We calculated the density, minimum direct gap and mean nearest-neighbour distance of 16 crystals of four elements with LDA+U as implemented in the unnamed code, and the table that follows reports the values obtained. The mean atomic mass listed for each crystal follows from its formula alone and does not come from the calculations.

```
crystal    structure  density (g/cm³)  minimum direct gap (eV)  mean nearest-neighbour distance (Å)  mean atomic mass (u)
CsLiMoO4       F-43m              3.5                    4.484                               2.0032                 42.83
CsLiMoSe4      F-43m              3.0                    1.232                               2.5938                 78.81
HfSiN2O         P2_1              5.5                    3.725                               1.7292                 50.12
La2MgHfO6        R-3              7.7                    4.417                               2.1018                 57.66
ZrSiN2O         P2_1              3.5                    3.248                               1.7341                 32.66
KPb2BiO6       I-42m              8.8                    1.152                               2.2309                 75.85
TiSiN2O         P2_1              2.9                    2.794                               1.7013                 23.99
KZr2BiO6       I-42m              6.6                    2.517                               2.1714                 52.65
KLaHf2O6       Fm-3m              7.8                    2.790                               2.1979                 63.10
Ba2TiPbO6       Amm2              7.5                    1.364                               2.1117                 62.57
KLaZr2O6       Fm-3m              5.6                    2.637                               2.2125                 45.64
La2MgTiO6        R-3              6.4                    3.645                               2.0318                 44.60
La2MgGeO6        R-3              6.9                    4.487                               1.9974                 47.07
SrCaTi2O6     P4/mmm              4.7                    2.443                               2.0778                 31.94
SrCaHf2O6     P4/mmm              7.2                    3.737                               2.1934                 58.07
KGe2BiO6       I-42m              7.7                    1.365                               2.0107                 48.93
```

- The mean atomic mass and the mean nearest-neighbour distance broadly rise together: crystals whose mean atomic mass is higher usually also have a larger mean nearest-neighbour distance.
- Not all crystals follow the trend, as HfSiN2O and SrCaTi2O6 show. The mean atomic mass is higher for HfSiN2O (50.12 u versus 31.94 u), but the mean nearest-neighbour distance of HfSiN2O, 1.7292 Å, is smaller than that of SrCaTi2O6, 2.0778 Å.
- Of all the crystals listed, CsLiMoSe4 shows the largest mean nearest-neighbour distance (2.5938 Å) and TiSiN2O the smallest (1.7013 Å).